The table below lists the mean nearest-neighbour distance, density and effective hole mass of 15 crystals of space group Cm that contain sulfur, calculated with PBEsol in the unnamed code. These results say nothing about whether each crystal can be made. Several of the candidates exist only on paper.

```json
[
  {"crystal": "Mg2Zn4Te3S3", "mean nearest-neighbour distance (Å)": 2.434, "density (g/cm³)": 4.41, "hole mass (mₑ)": 0.32},
  {"crystal": "CuAg2SeC3S2N3", "mean nearest-neighbour distance (Å)": 1.526, "density (g/cm³)": 3.34, "hole mass (mₑ)": 0.62},
  {"crystal": "Mg2ZnHgTe3S", "mean nearest-neighbour distance (Å)": 2.517, "density (g/cm³)": 5.16, "hole mass (mₑ)": 0.28},
  {"crystal": "MgCdSeS", "mean nearest-neighbour distance (Å)": 2.509, "density (g/cm³)": 4.06, "hole mass (mₑ)": 0.43},
  {"crystal": "K4Se5S", "mean nearest-neighbour distance (Å)": 2.690, "density (g/cm³)": 3.34, "hole mass (mₑ)": 1.64},
  {"crystal": "MgHgS2", "mean nearest-neighbour distance (Å)": 2.468, "density (g/cm³)": 5.03, "hole mass (mₑ)": 0.39},
  {"crystal": "ZnCd3HgS5", "mean nearest-neighbour distance (Å)": 2.444, "density (g/cm³)": 5.37, "hole mass (mₑ)": 0.25},
  {"crystal": "Cd6SeS5", "mean nearest-neighbour distance (Å)": 2.529, "density (g/cm³)": 5.01, "hole mass (mₑ)": 0.25},
  {"crystal": "La4C4S3O", "mean nearest-neighbour distance (Å)": 2.148, "density (g/cm³)": 4.75, "hole mass (mₑ)": 2.24},
  {"crystal": "Cu2HgSiSeS3", "mean nearest-neighbour distance (Å)": 2.250, "density (g/cm³)": 5.64, "hole mass (mₑ)": 0.28},
  {"crystal": "Zn5HgSe2S4", "mean nearest-neighbour distance (Å)": 2.356, "density (g/cm³)": 5.32, "hole mass (mₑ)": 0.26},
  {"crystal": "Mg2ZnHgS4", "mean nearest-neighbour distance (Å)": 2.390, "density (g/cm³)": 4.46, "hole mass (mₑ)": 0.76},
  {"crystal": "GaCd2AgSe3S", "mean nearest-neighbour distance (Å)": 2.426, "density (g/cm³)": 5.52, "hole mass (mₑ)": 0.19},
  {"crystal": "ZnCd2Hg2S5", "mean nearest-neighbour distance (Å)": 2.446, "density (g/cm³)": 5.96, "hole mass (mₑ)": 0.17},
  {"crystal": "CaCu2SiSeS3", "mean nearest-neighbour distance (Å)": 2.255, "density (g/cm³)": 3.87, "hole mass (mₑ)": 0.65}
]
```

The largest effective hole mass in the table belongs to La4C4S3O (2.24 mₑ), the smallest to ZnCd2Hg2S5 (0.17 mₑ). Where effective hole mass is larger, density is usually lower. One exception: La4C4S3O has the larger effective hole mass (2.24 mₑ against 0.62 mₑ for CuAg2SeC3S2N3), yet its density (4.75 g/cm³) is higher than that of CuAg2SeC3S2N3 (3.34 g/cm³).